**Calculated density of states near the Fermi level and minimum optical phonon frequency of crystals that contain cadmium**

For 6 crystals that contain cadmium, the density of states near the Fermi level and minimum optical phonon frequency were calculated with r2SCAN, using the unnamed plane-wave code. The table collects the results. Mean atomic masses are given by the formula of each crystal and are not results of the calculations.

| crystal | structure | mean atomic mass (u) | DOS within 0.2 eV of the Fermi level (states/eV per atom) | min. optical phonon at Γ (cm⁻¹) |
|---|---|---|---|---|
| Cd2Pt | antifluorite | 140 | 0.29 | 121 |
| CdSn4Te5 | I4 | 123 | 0.07 | −26 |
| CdPd | WC type | 109 | 0.36 | 101 |
| Cd3TeS2 | P-3m1 | 88 | 0.15 | 51 |
| CdSnS2 | P4/mmm | 74 | 0.16 | 38 |
| ZrCdO3 | cubic perovskite | 50 | 0.18 | −224 |

Cd2Pt has the highest minimum optical phonon frequency in the table, 121 cm⁻¹, and ZrCdO3 has the lowest, at −224 cm⁻¹. The minimum optical phonon frequency and the mean atomic mass tend to rise together: a higher minimum optical phonon frequency usually comes with a higher mean atomic mass. Compare Cd3TeS2 with CdSn4Te5: a higher minimum optical phonon frequency for Cd3TeS2 (51 cm⁻¹ against −26 cm⁻¹) comes with a lower mean atomic mass (88 u against 123 u). Negative entries in the table denote imaginary phonon frequencies. Where they occur, the structure is not stable in the form given.